Crystals that contain aluminium compared by formation energy, volume per atom and density of states near the Fermi level

The table lists the formation energy, volume per atom and density of states near the Fermi level of 8 crystals that contain aluminium, calculated with TPSS in VASP.

| crystal | formation energy (eV/atom) | volume per atom (Å³) | DOS within 0.2 eV of the Fermi level (states/eV per atom) |
|---|---|---|---|
| AlSb (NiAs type) | 0.039 | 23.5 | 0.4 |
| TiAl3 (Cu3Au type) | -0.390 | 15.5 | 0.6 |
| LaAl2Ge2 (P-3m1) | -0.475 | 22.5 | 0.4 |
| ZrAl3 (I4/mmm) | -0.505 | 17.2 | 0.3 |
| Al2Pd (antifluorite) | -0.522 | 17.2 | 0.4 |
| TiNbAlC (P-6m2) | -0.697 | 14.2 | 0.3 |
| Al3PN2 (P3m1) | -0.892 | 13.3 | 0.1 |
| AlPt (P2_13) | -1.028 | 14.7 | 0.2 |

There is a general tendency for the formation energy to be higher where the density of states near the Fermi level is higher. TiAl3 and AlSb run against this tendency. Although the density of states near the Fermi level of TiAl3 is higher, 0.6 states/eV per atom as against 0.4 states/eV per atom, its formation energy (-0.390 eV/atom) is lower than that of AlSb (0.039 eV/atom). The density of states near the Fermi level ranges from 0.1 states/eV per atom for Al3PN2 to 0.6 states/eV per atom for TiAl3.